**Crystals that contain calcium: calculated birefringence and mean nearest-neighbour distance**

The table lists the birefringence and mean nearest-neighbour distance of 11 crystals that contain calcium. All values were calculated with PBEsol in the unnamed plane-wave code.

| crystal | structure | birefringence, extraordinary less ordinary index | mean nearest-neighbour distance (Å) |
|---|---|---|---|
| CaZnC2O6 | R-3 | -0.2229 | 1.4770 |
| Ca3LiMgB3N6 | R-3m | -0.0369 | 1.7183 |
| SrCaTi2O6 | I-42m | 0.0145 | 2.0565 |
| Ca2ScBiO6 | R-3 | 0.0359 | 2.1327 |
| BaCaSn2O6 | P4/mmm | -0.0030 | 2.1901 |
| CaF2 | P4/mmm | 0.0549 | 2.3666 |
| CaMgAlAgS4 | I-4 | -0.0994 | 2.3738 |
| CsCaF3 | cubic perovskite | 0.0000 | 2.4328 |
| SrCa3O4 | Pm-3m | 0.0000 | 2.4356 |
| SrCaO2 | P4/mmm | 0.0010 | 2.4801 |
| CaSe | zinc blende | 0.0000 | 2.8155 |

The mean nearest-neighbour distance varies without a clear dependence on the birefringence. The mean nearest-neighbour distance ranges from 1.4770 Å for CaZnC2O6 to 2.8155 Å for CaSe.